# Density of states near the Fermi level, distance to the site's neighbours and change in volume per atom calculated for point defects in crystals that contain carbon

The following table reports calculated density of states near the Fermi level, distance to the site's neighbours and change in volume per atom for 10 point defects in crystals that contain carbon, obtained with PBEsol in GPAW.

| crystal | crystal structure | defect | DOS within 0.4 eV of the Fermi level (states/eV per atom) | mean distance to neighbours (Å) | change in volume (%) |
|---|---|---|---|---|---|
| Si3Ge2C | Imm2 | 10% P | 0.113 | 2.32 | -0.920 |
| YNi2B2C | I4/mmm | 25% Au | 0.465 | 2.28 | 7.039 |
| LuNi2B2C | I4/mmm | S-doped, cell of 30 atoms | 0.411 | 1.68 | 2.465 |
| Ge7C | P3m1 | 3.57% Bi | 0.161 | 2.65 | 2.848 |
| Hf2Nb2Mo2C5 | Cm | 25% W | 0.348 | 2.16 | -0.058 |
| NbC | I4/mmm | 6.25% S, +1.6% biaxial strain in the (001) plane | 0.337 | 2.46 | 1.387 |
| Ti2GeC | P6_3/mmc | 25% Si | 0.517 | 2.64 | 5.094 |
| Si2GeC | Cmm2 | 12.5% As | 0.091 | 2.37 | -0.199 |
| GeSn3C2 | P6_3mc | 16.7% Ga | 0.167 | 2.15 | -4.417 |
| TaSiSnC | Pmm2 | 12.5% Al | 0.453 | 3.04 | 1.552 |

With a density of states near the Fermi level of 0.517 states/eV per atom, Ti2GeC with 25% Si stands at the upper end of the range, while Si2GeC with 12.5% As, at 0.091 states/eV per atom, marks the lower end. A higher density of states near the Fermi level is, for most of the crystals, accompanied by a larger change in volume per atom. This trend is not without exceptions. Hf2Nb2Mo2C5 with 25% W has a higher density of states near the Fermi level than Ge7C with 3.57% Bi (0.348 states/eV per atom against 0.161 states/eV per atom), yet its change in volume per atom is smaller (-0.058 % against 2.848 %). A further exception concerns GeSn3C2 with 16.7% Ga and Si2GeC with 12.5% As: GeSn3C2 with 16.7% Ga has the higher density of states near the Fermi level (0.167 states/eV per atom against 0.091 states/eV per atom), yet its change in volume per atom of -4.417 % is smaller than the -0.199 % found for Si2GeC with 12.5% As.